Crystals of space group P-3m1 that contain sulfur: c-axis thermal expansion coefficient at 300 K and Debye temperature

Collected here are 11 crystals of space group P-3m1 that contain sulfur together with their c-axis thermal expansion coefficient at 300 K and Debye temperature, as calculated in VASP with PBEsol.

| crystal | c-axis thermal expansion coefficient at 300 K (×10⁻⁶/K) | elastic Debye temperature (K) |
|---|---|---|
| Cd2SnS3 | 26.95 | 279.7 |
| CdPb2SeS2 | 24.71 | 208.9 |
| Mg2SnS3 | 24.63 | 402.3 |
| MgPb2SeS2 | 23.33 | 246.4 |
| MgPb2S3 | 22.51 | 262.9 |
| SnPb2S3 | 18.55 | 247.5 |
| Pb3Te2S | 18.32 | 195.6 |
| Sn3Te2S | 17.85 | 237.7 |
| SnPb2SeS2 | 16.59 | 236.5 |
| Bi2SO2 | 15.63 | 283.7 |
| Y2SO2 | 9.63 | 490.2 |

At 490.2 K, the Debye temperature of Y2SO2 is the highest in the table. At the other end stands Pb3Te2S, whose Debye temperature of 195.6 K is the lowest. In this table, the c-axis thermal expansion coefficient at 300 K and the Debye temperature show no clear relation to each other. For CdPb2SeS2 and Mg2SnS3, the c-axis thermal expansion coefficients at 300 K nearly agree at 24.71 ×10⁻⁶/K and 24.63 ×10⁻⁶/K, while the Debye temperatures, 208.9 K and 402.3 K, are clearly apart. Among the crystals, 6 contain lead. Their Debye temperature averages 233.0 K, while that of the others averages 338.7 K.